**Crystals that contain magnesium compared by transverse speed of sound and Young's modulus**

We start from 18 crystals that contain magnesium. For each of them the table gives the transverse speed of sound and Young's modulus, calculated at the rigid-ion Morse level with LAMMPS.

| crystal | structure | transverse speed of sound (km/s) | Young's modulus (GPa) |
|---|---|---|---|
| Mg2GeSnO6 | Cm | 3.5 | 147.0 |
| Mg4Zn3NiO8 | P3m1 | 2.8 | 92.1 |
| MgZnO2 | P4/nmm | 4.4 | 266.4 |
| MgZn5O6 | Cm | 2.7 | 103.6 |
| Mg5Zn2O7 | C2/m | 4.8 | 260.4 |
| MgCo2O3 | Imm2 | 2.7 | 88.1 |
| Mg2Zn5O7 | R3m | 2.7 | 98.3 |
| MgZnSi2O6 | Cm | 4.5 | 205.7 |
| Mg3Co5O8 | P3m1 | 2.7 | 88.2 |
| Mg5CoO6 | P3m1 | 3.0 | 81.3 |
| Mg2Zr3TiO10 | Cm | 4.2 | 186.6 |
| Mg2Ti3SnO10 | Cm | 4.3 | 192.7 |
| MgCoO2 | R3m | 2.8 | 86.8 |
| MgZnO2 | Cm | 2.8 | 94.8 |
| Mg6ZnO7 | C2/m | 5.0 | 256.2 |
| MgZn3Ge2O8 | R-3m | 3.9 | 230.9 |
| MgZnSi2GeO8 | Cm | 4.4 | 210.2 |
| Mg3Zn4O7 | R3m | 2.8 | 95.0 |

The Young's modulus is highest for MgZnO2 (P4/nmm), at 266.4 GPa, and lowest for Mg5CoO6, at 81.3 GPa. Crystals with a higher transverse speed of sound mostly have a higher Young's modulus as well, although this is a tendency rather than a strict rule.

A counterexample is found in Mg5CoO6 and MgZn5O6: 3.0 km/s against 2.7 km/s in transverse speed of sound, so Mg5CoO6 has the higher transverse speed of sound, but 81.3 GPa against 103.6 GPa in Young's modulus, so its Young's modulus is lower. Compare also MgCoO2 with Mg2Zn5O7. With 2.8 km/s against 2.7 km/s, MgCoO2 has the higher transverse speed of sound, while its Young's modulus is lower: 86.8 GPa for MgCoO2 and 98.3 GPa for Mg2Zn5O7. If we take only the 4 crystals that contain cobalt, we find a mean Young's modulus of 86.1 GPa, compared with 174.3 GPa for all others.